### Maximum gap near the Fermi level and change in volume per atom of point defects in crystals that contain aluminium

Below are 15 point defects in crystals that contain aluminium with their maximum gap near the Fermi level and change in volume per atom, each calculated with PBEsol using VASP.

\begin{tabular}{lrrrr}
\hline
crystal & crystal structure & defect & max. gap near the Fermi level (eV) & change in volume (\%) \\
\hline
Al3InAs4 & Cm & 8.33\% Zn & 1.1 & -0.3 \\
Al4GaAs5 & Cm & 12.5\% Cd & 1.1 & 1.7 \\
Al3Ga2InP6 & Pm & Ge-doped, cell of 24 atoms & 1.2 & 0.4 \\
Al4Ga2As3P3 & Pm & Te-doped, cell of 24 atoms & 1.3 & 2.1 \\
AlGa5P6 & Cm & 6.67\% Si & 1.4 & -0.7 \\
GaAlN2 & P-4m2 & 25\% O & 1.6 & 2.4 \\
ScAl3N4 & P3m1 & Pb-doped, cell of 32 atoms & 1.7 & 4.0 \\
Al7InN8 & P3m1 & 3.12\% C & 1.9 & 0.2 \\
Al3GaO6 & R3 & 16.7\% Zr & 2.9 & 9.6 \\
ScAl2GaO6 & P-3m1 & 4.17\% Cl & 3.0 & 4.4 \\
Li3AlGa2O6 & C2/m & Pb-doped, cell of 48 atoms & 3.0 & 8.1 \\
AlN & wurtzite & 12.5\% C, −0.5\% biaxial strain in the (0001) plane & 3.2 & 1.6 \\
AlBN2 & P3m1 & Zn-doped, −1\% biaxial strain in the (0001) plane, cell of 36 atoms & 3.8 & 1.4 \\
YAlO3 & R-3c & 25\% Cd & 4.2 & 12.0 \\
AlPO4 & I-4 & B-doped, cell of 30 atoms & 5.9 & -9.2 \\
\hline
\end{tabular}

Maximum gap near the Fermi level and change in volume per atom show no clear relation in this table.